Calculated effective electron mass, elastic constant C11 and effective hole mass for crystals of space group P-3m1

This data set contains 10 crystals of space group P-3m1. For each, the unnamed code with PBE+D3(BJ) provides the calculated effective electron mass, elastic constant C11 and effective hole mass.

```
crystal,electron mass (mₑ),C11 (GPa),hole mass (mₑ)
Zr3Hf4TiS16,0.589,144.34,0.607
W2TeSe3,0.492,187.02,1.352
PtSnS4,0.410,165.12,1.317
WMoO4,0.647,504.93,0.542
GaInSe2,0.082,74.12,0.143
Sn3Se2S4,0.351,117.02,0.584
In2SeS,0.102,67.25,0.185
Al2SeS2,0.243,117.55,0.628
WSeS,0.498,226.00,0.750
Hf2Se3S,0.390,125.50,0.292
```

WMoO4 has the highest elastic constant C11 in the table, at 504.93 GPa, and In2SeS has the lowest, at 67.25 GPa. In most cases, a crystal whose elastic constant C11 is higher also has a larger effective electron mass.

W2TeSe3 breaks the pattern relative to Zr3Hf4TiS16. Its elastic constant C11 is higher (187.02 GPa against 144.34 GPa), while its effective electron mass is smaller (0.492 mₑ against 0.589 mₑ). Averaged over the 3 crystals that contain tungsten, the elastic constant C11 comes to 305.98 GPa. The other crystals give a mean of 115.84 GPa.